## Surface energy and band gap of films with (110) faces

This table holds the surface energy and band gap that I calculated for 10 films with (110) faces. The calculations were done with r2SCAN in GPAW.

| crystal | crystal structure | film | surface energy (J/m²) | band gap (eV) |
|---|---|---|---|---|
| Cs2SiF6(110) | Fm-3m | 9.4 Å | 0.186 | 7.41 |
| NaI(110) | rock salt | 11.3 Å | 0.244 | 3.89 |
| CsYHgSe3(110) | Cmcm | 12.2 Å | 0.340 | 2.39 |
| CaC2(110) | I4/mmm | 10.8 Å | 0.455 | 1.83 |
| MgTaN2(110) | P4/mmm | 10.9 Å | 1.306 | 0.00 |
| BSi2As(110) | I-42d | 9.0 Å | 1.684 | 0.00 |
| Al2RhIr(110) | P4/mmm | 4.2 Å | 2.223 | 0.00 |
| Al3CuRu(110) | I4mm | 6.6 Å | 1.351 | 0.00 |
| BP(110) | zinc blende | 4.8 Å | 2.131 | 0.00 |
| ZrHf2CN2(110) | I4mm | 6.8 Å | 1.692 | 0.00 |

The highest surface energy in the table belongs to Al2RhIr(110) (2.223 J/m²), the lowest to Cs2SiF6(110) (0.186 J/m²). The surface energy and the band gap tend to move in opposite directions: a higher surface energy usually comes with a smaller band gap.